Here are minimum direct gap, electron affinity, surface energy and ionisation energy for 14 films with (11-20) faces. None of these are measured. They were calculated with PBEsol in SIESTA.

| crystal | crystal structure | film | minimum direct gap (eV) | electron affinity (eV) | surface energy (J/m²) | ionisation energy (eV) |
|---|---|---|---|---|---|---|
| CsNbF6(11-20) | R-3 | 4.0 Å | 5.64 | 3.544 | 0.12 | 9.18 |
| Na2HCl(11-20) | R-3m | 7.4 Å | 3.67 | 0.916 | 0.37 | 4.56 |
| GaBN2(11-20) | R3m | 5.8 Å | 2.42 | 3.201 | 0.78 | 5.37 |
| ScGaN2(11-20) | P3m1 | 10.1 Å | 2.04 | 2.127 | 1.52 | 4.15 |
| MgZn3O4(11-20) | P3m1 | 6.5 Å | 2.00 | 3.716 | 1.35 | 5.70 |
| GaAs(11-20) | wurtzite | 4.0 Å | 1.82 | 3.618 | 0.56 | 5.44 |
| GaInP2(11-20) | R3m | 8.0 Å | 1.73 | 3.979 | 0.71 | 5.26 |
| CaZnCdSb2(11-20) | P3m1 | 4.5 Å | 1.55 | 3.121 | 0.55 | 4.62 |
| Y2SeC(11-20) | R-3m | 3.7 Å | 1.42 | 1.774 | 1.18 | 3.20 |
| Al3InN4(11-20) | P3m1 | 4.8 Å | 1.16 | 4.056 | 2.11 | 5.22 |
| SnGeSiC(11-20) | P3m1 | 3.7 Å | 0.77 | 4.008 | 0.91 | 4.75 |
| BaNiO3(11-20) | P6_3mc | 11.2 Å | 0.60 | 3.912 | 1.03 | 4.45 |
| GaIn3N4(11-20) | R3m | 8.6 Å | 0.52 | 4.566 | 1.43 | 5.06 |
| In5As3N2(11-20) | R3m | 7.9 Å | 0.50 | 4.399 | 0.37 | 4.88 |

Crystals with a larger electron affinity mostly have a smaller minimum direct gap. The tendency does not hold for CsNbF6(11-20) and Y2SeC(11-20). The electron affinity is 3.544 eV for CsNbF6(11-20) and 1.774 eV for Y2SeC(11-20). The minimum direct gap is 5.64 eV for CsNbF6(11-20) and 1.42 eV for Y2SeC(11-20), so larger for CsNbF6(11-20).